For 14 crystals that contain selenium we calculated the band gaps with SCAN in VASP 6.6.1, and the table collects those values. The structures weren't relaxed again. They had been relaxed with PBEsol before. The mean atomic mass is set by the formula alone, and the calculations don't enter into it.

\begin{tabular}{lrr}
\hline
crystal & mean atomic mass (u) & band gap (eV) \\
\hline
Mg6SeS5 (P3m1) & 32.09 & 3.422 \\
MgGa2Se2S2 (C2) & 55.12 & 2.771 \\
Mg4TeSe3 (Cm) & 57.72 & 2.625 \\
Sn2SeS3 (R-3m) & 68.76 & 0.943 \\
ZnSe2 (Pa-3) & 74.44 & 1.138 \\
Li2TaNbSe6 (R3) & 76.16 & 0.544 \\
InCuSe2 (I-42d) & 84.08 & 0.000 \\
ZnCdTeSe (R3m) & 96.09 & 1.093 \\
IrRuSe4 (P2\_1/c) & 101.53 & 0.000 \\
Pt4TeSe4S3 (P3m1) & 110.00 & 0.000 \\
HfSe2 (P2\_1/c) & 112.14 & 0.699 \\
InAuSe2 (P3m1) & 117.43 & 0.000 \\
CuBiTeSe (R3m) & 119.77 & 0.303 \\
Hg5TeSe4 (I-4m2) & 144.64 & 0.000 \\
\hline
\end{tabular}

For the band gap, the 3 crystals that contain magnesium give a mean of 2.939 eV, and all the others a mean of 0.429 eV. Now compare mean atomic mass with band gap: crystals with a higher mean atomic mass mostly have a smaller band gap. Against the trend, HfSe2 has a higher mean atomic mass than InCuSe2, 112.14 u against 84.08 u, and a band gap that is larger, 0.699 eV against 0.000 eV.